## Crystals of space group P-6m2 that contain copper and their transverse speed of sound and formation energy

We tabulate the transverse speed of sound and formation energy for 12 crystals of space group P-6m2 that contain copper. Every entry was calculated. The method is MACE-MPA-0, and the program is MACE 0.3.16.

| crystal | transverse speed of sound (km/s) | formation energy (eV/atom) |
|---|---|---|
| ScAlCu2O4 | 3.3 | −2.29 |
| Sc2InCuO4 | 3.3 | −2.56 |
| ScGaCu2O4 | 3.0 | −1.97 |
| GaInCu2O4 | 2.7 | −1.33 |
| Cu3Ru | 2.5 | 0.16 |
| In2CuGeO6 | 2.4 | −1.39 |
| CoCu3 | 2.4 | 0.08 |
| Ni3Cu3Sn2 | 2.3 | −0.10 |
| AlCu6Rh | 2.3 | −0.08 |
| Cu6PtRh | 2.1 | −0.04 |
| Ni3CuSn2 | 1.7 | −0.07 |
| CdCu2Sn | 1.4 | 0.07 |

Crystals with a higher formation energy mostly have a lower transverse speed of sound. This is a tendency, not a strict rule. Compare Cu3Ru with Ni3CuSn2. The formation energy is higher for Cu3Ru, at 0.16 eV/atom against −0.07 eV/atom. The transverse speed of sound of Cu3Ru, 2.5 km/s, is nevertheless higher than that of Ni3CuSn2, 1.7 km/s.

These results do not tell us whether every crystal here can be made. Some of them exist only on paper.